Computed distance to the site's neighbours and maximum gap near the Fermi level for hafnium-doped crystals that contain oxygen

For 13 hafnium-doped crystals that contain oxygen, the distance to the site's neighbours and maximum gap near the Fermi level were obtained from PBEsol calculations in VASP and are collected in the following table.

| crystal | crystal structure | defect | mean distance to neighbours (Å) | max. gap near the Fermi level (eV) |
|---|---|---|---|---|
| Y3ScO6 | R3 | Hf-doped, cell of 30 atoms | 2.12 | 4.44 |
| LuYTa2O8 | P2 | Hf-doped, cell of 24 atoms | 2.09 | 3.91 |
| RbYO2 | R-3m | Hf-doped, cell of 28 atoms | 2.13 | 3.65 |
| LaTaO4 | Cmc2_1 | Hf-doped, cell of 24 atoms | 2.06 | 3.54 |
| Zr3TiO8 | I-42m | Hf-doped, cell of 48 atoms | 2.18 | 3.39 |
| Sc2AlInO6 | R3 | Hf-doped, cell of 40 atoms | 2.08 | 3.12 |
| Li2TaSbO6 | R3 | Hf-doped, cell of 40 atoms | 2.06 | 3.04 |
| ScBiO3 | R3c | Hf-doped, cell of 30 atoms | 2.08 | 2.90 |
| TiWO5 | Pmc2_1 | Hf-doped, cell of 28 atoms | 2.01 | 2.37 |
| Ba2ZrTiO6 | Fm-3m | Hf-doped, cell of 40 atoms | 2.05 | 2.36 |
| TiO2 | I4_1/amd | Hf-doped, −1% biaxial strain in the (001) plane, cell of 30 atoms | 2.04 | 2.35 |
| BaSr2Ti3O9 | P-3m1 | Hf-doped, cell of 30 atoms | 2.04 | 1.93 |
| GeO2 | P4_2/mnm | Hf-doped, cell of 24 atoms | 2.03 | 1.69 |

The smallest maximum gap near the Fermi level is obtained for Hf-doped GeO2, with 1.69 eV, and the largest for Hf-doped Y3ScO6, with 4.44 eV. In most cases, the maximum gap near the Fermi level is larger where the distance to the site's neighbours is larger. An exception is found for Hf-doped Zr3TiO8 and Hf-doped LuYTa2O8. The distance to the site's neighbours of Hf-doped Zr3TiO8 is larger (2.18 Å against 2.09 Å), yet its maximum gap near the Fermi level is smaller (3.39 eV against 3.91 eV). For the 3 crystals that contain yttrium, the maximum gap near the Fermi level averages 4.00 eV, against 2.67 eV for all other entries.